## Mean nearest-neighbour distance and density of crystals that contain tin, a worked exercise

The mean nearest-neighbour distance and density of 12 crystals that contain tin appear in the table that follows. They come from calculations with rigid-ion Morse, carried out in LAMMPS. The mean atomic mass column is obtained from the formula alone, not from the computed results.

```
crystal      structure  mean nearest-neighbour distance (Å)  density (g/cm³)  mean atomic mass (u)
SnO2          fluorite                                 2.20            7.673                    50
Ba3Zr2SnO9       P-3m1                                 2.25            6.533                    57
SiSn3O8             P2                                 1.91            6.481                    43
BaCaSn2O6         Imm2                                 2.15            6.349                    51
SrSnO3            Imma                                 2.16            6.311                    51
BaSnO3             R-3                                 2.16            6.232                    61
ZrSnO4         P-42_1m                                 2.06            6.120                    46
Si3GeSn4O16       Immm                                 1.86            6.008                    37
Sr2ZrSnO6       P4/mcc                                 2.18            5.806                    48
TiSiSn2O8         Cmm2                                 1.91            5.747                    37
TiSi2SnO8         Pmmn                                 1.85            4.955                    29
SnO2              Pccn                                 1.95            4.625                    50
```

The mean atomic mass and the mean nearest-neighbour distance broadly rise together: the crystals with a higher mean atomic mass are, for the most part, those with a larger mean nearest-neighbour distance. This does not hold for every pair. Although the mean atomic mass of BaCaSn2O6 (51 u) is higher than that of Sr2ZrSnO6 (48 u), the mean nearest-neighbour distance of BaCaSn2O6 is smaller: 2.15 Å against 2.18 Å. The mean nearest-neighbour distance is largest for Ba3Zr2SnO9 (2.25 Å) and smallest for TiSi2SnO8 (1.85 Å).

These calculations say nothing about whether each crystal can be made, and a number of them exist only on paper.